Below you'll find densities of states near the Fermi level of 17 crystals of space group P4/nmm, as calculated with WC in FLEUR MaX-R8.1. The crystal structures had been relaxed with r2SCAN before these calculations. The column for mean atomic mass doesn't depend on the calculations at all, only on the formula.

```
crystal,mean atomic mass (u),DOS within 0.2 eV of the Fermi level (states/eV per atom)
NiRu2,86.94,1.29
TiNbCu,68.11,0.91
Mn2Sb,77.21,0.91
ZrTiSi,55.73,0.88
HfTiSi,84.81,0.82
BaMgGa,77.12,0.77
TiCu,55.71,0.62
ZrCu,77.39,0.60
ZrCuGe2,75.01,0.42
Cd2TeSe,107.85,0.36
ZrHfN2,74.43,0.31
Cu2Sb,82.95,0.30
NbSiAs,65.30,0.21
La2PN,80.70,0.15
La2AsN,91.69,0.15
BaMgSi,63.24,0.12
BaMgGe,78.09,0.11
```

- NiRu2 has the highest density of states near the Fermi level here (1.29 states/eV per atom), and BaMgGe the lowest (0.11 states/eV per atom).
- No clear trend links mean atomic mass to density of states near the Fermi level in this set.
- The 3 crystals that contain nitrogen have a mean density of states near the Fermi level of 0.20 states/eV per atom, the others one of 0.59 states/eV per atom.